## Table of gap between filled and empty levels and distance to the site's neighbours for boron-doped crystals

We calculate the gap between filled and empty levels and distance to the site's neighbours of 6 boron-doped crystals with rVV10, using the unnamed code, and collect the results below.

| crystal | crystal structure | defect | gap between filled and empty levels (eV) | mean distance to neighbours (Å) |
|---|---|---|---|---|
| Sb2Te3 | R-3m | B-doped, cell of 35 atoms | 0.403 | 3.1733 |
| GeSb2Te4 | R3m | B-doped, cell of 28 atoms | 0.111 | 2.9209 |
| SnSe2 | CdI2 type | B-doped, cell of 27 atoms | 0.000 | 2.5811 |
| SnS2 | CdI2 type | B-doped, cell of 27 atoms | 0.033 | 2.3880 |
| InSe | R3m | B-doped, cell of 28 atoms | 0.000 | 2.2592 |
| C | Fmmm | B-doped, cell of 48 atoms | 0.000 | 1.4892 |

Crystals with a larger distance to the site's neighbours mostly have a larger gap between filled and empty levels as well. Compare B-doped SnSe2 and B-doped SnS2. The distance to the site's neighbours of B-doped SnSe2 is larger, 2.5811 Å against 2.3880 Å, yet its gap between filled and empty levels of 0.000 eV is smaller than the 0.033 eV of B-doped SnS2.